# Computed values: electron affinity and mean nearest-neighbour distance of films that contain zinc

Below are 12 films that contain zinc. For each, the electron affinity and mean nearest-neighbour distance were calculated. The calculations used PBE in VASP 6.6.1.

```
crystal             crystal structure                     film  electron affinity (eV)  mean nearest-neighbour distance (Å)
Zn2CdO3(110)                        –  10 Å, Cd at the surface                    4.91                                2.013
Zn2SeS(010)                    Pmc2_1                   20.5 Å                    4.12                                2.382
MgZnSeS(11-20)                    R3m                    8.1 Å                    3.64                                2.381
Zn4CdSe4S(100)                   Imm2                    6.1 Å                    3.91                                2.410
Mg2Zn2HgTe5(11-20)                R3m                    6.8 Å                    3.76                                2.702
Zn2Cd2HgS5(11-20)                 R3m                    4.1 Å                    3.98                                2.379
Zn3Cd2SeS4(11-20)                 R3m                    8.0 Å                    4.08                                2.378
Zn3Si2GeN6(10-10)                P31m                    4.7 Å                    4.65                                1.778
ZnSe(11-20)                  wurtzite                    6.1 Å                    3.71                                2.426
MgZnCdO3(11-20)                  P3m1                    5.0 Å                    4.08                                1.951
Zn3Cd2TeS4(11-20)                 R3m                    8.1 Å                    3.95                                2.393
Zn4CdSe5(100)                   I-4m2                    6.2 Å                    3.95                                2.465
```

In electron affinity, Zn2CdO3(110) leads the table with 4.91 eV. MgZnSeS(11-20) comes last with 3.64 eV. In most pairs of crystals, the one with the larger electron affinity has the smaller mean nearest-neighbour distance. Zn4CdSe5(100) and MgZnSeS(11-20) break the tendency. With 3.95 eV, the electron affinity of Zn4CdSe5(100) is larger than the 3.64 eV of MgZnSeS(11-20). Its mean nearest-neighbour distance, 2.465 Å, is larger than the 2.381 Å of MgZnSeS(11-20).